## Data on change in volume per atom, substitution energy and density of states near the Fermi level for point defects in crystals that contain sulfur

Using the unnamed code at the r2SCAN+D3(BJ) level, we calculated the change in volume per atom, substitution energy and density of states near the Fermi level of 12 point defects in crystals that contain sulfur. The table summarizes the results.

| crystal | crystal structure | defect | change in volume (%) | substitution energy (eV) | DOS within 0.4 eV of the Fermi level (states/eV per atom) |
|---|---|---|---|---|---|
| Hf4TaTe4S6 | P-3m1 | Cl-doped, cell of 60 atoms | -0.685 | -1.3 | 0.339 |
| Hf2TeSeS2 | P3m1 | I-doped, cell of 24 atoms | -0.348 | -0.2 | 0.292 |
| VPt3S8 | P-3m1 | Rh-doped, cell of 36 atoms | -2.881 | 0.0 | 0.337 |
| Pt3SnSe6S2 | P3m1 | Sb-doped, cell of 48 atoms | -0.594 | 0.4 | 0.162 |
| TaPt3Se4S4 | P3m1 | I-doped, cell of 36 atoms | 2.119 | 0.6 | 0.200 |
| Pt4Te7S | P3m1 | Br-doped, cell of 36 atoms | 0.182 | 0.7 | 0.368 |
| NbS2 | CdI2 type | N-doped, cell of 27 atoms | 0.071 | 0.9 | 0.420 |
| NbMoS4 | Cm | Te-doped, cell of 36 atoms | 2.053 | 1.2 | 0.476 |
| W3MoTe4S4 | Pm | As-doped, cell of 24 atoms | -0.535 | 1.5 | 0.235 |
| ReW3SeS7 | P3m1 | Te-doped, cell of 36 atoms | 2.014 | 1.6 | 0.213 |
| Hf2TaSnS8 | P3m1 | La-doped, cell of 48 atoms | 1.606 | 1.9 | 0.264 |
| TaS2 | R-3m | Sb-doped, cell of 24 atoms | 3.869 | 3.7 | 0.407 |

The highest substitution energy belongs to Sb-doped TaS2 (3.7 eV), the lowest to Cl-doped Hf4TaTe4S6 (-1.3 eV). In most cases, the change in volume per atom is larger where the substitution energy is higher. The trend does not hold for As-doped W3MoTe4S4 and I-doped TaPt3Se4S4. Although the substitution energy of As-doped W3MoTe4S4 is higher (1.5 eV versus 0.6 eV), its change in volume per atom, -0.535 %, is smaller than that of I-doped TaPt3Se4S4, 2.119 %. Each defect is neutral. The reference for exchanged atoms is the corresponding pure element.